Computed with SevenNet-l3i5 (SevenNet): mean nearest-neighbour distance and density for 12 crystals of space group Amm2 that contain oxygen. The mean atomic mass needs no calculation, just the formula.

| crystal | mean atomic mass (u) | mean nearest-neighbour distance (Å) | density (g/cm³) |
|---|---|---|---|
| SrCdS2O8 | 32.68 | 1.65 | 3.884 |
| Zr3SiO8 | 35.81 | 1.94 | 5.227 |
| Rb3KNi2O4 | 47.69 | 2.17 | 3.464 |
| Zr3HfO8 | 48.35 | 2.08 | 6.900 |
| BaSrNi2O4 | 50.79 | 2.10 | 5.576 |
| BaCaSn2O6 | 51.08 | 2.17 | 5.982 |
| KNb2BiO6 | 52.99 | 2.13 | 6.382 |
| Zr2HfTaO8 | 55.82 | 2.07 | 8.150 |
| Ba3SrZr2O8 | 57.86 | 2.26 | 5.595 |
| KLaHf2O6 | 63.10 | 2.19 | 7.412 |
| ScNbPb2O6 | 64.83 | 2.05 | 7.450 |
| IrWO5 | 65.15 | 1.91 | 8.025 |

The density ranges from 3.464 g/cm³ for Rb3KNi2O4 to 8.150 g/cm³ for Zr2HfTaO8. Where the density is higher, the mean atomic mass is mostly higher as well.

Zr3HfO8 breaks the pattern relative to Ba3SrZr2O8, with a higher density (6.900 g/cm³ vs 5.595 g/cm³) but a lower mean atomic mass (48.35 u vs 57.86 u). Ba3SrZr2O8 has heavier atoms than Zr3HfO8 but is still less dense. Its atoms take up more room, 17.172 Å³ against 11.634 Å³, and with density being mean atomic mass over volume per atom, that settles it.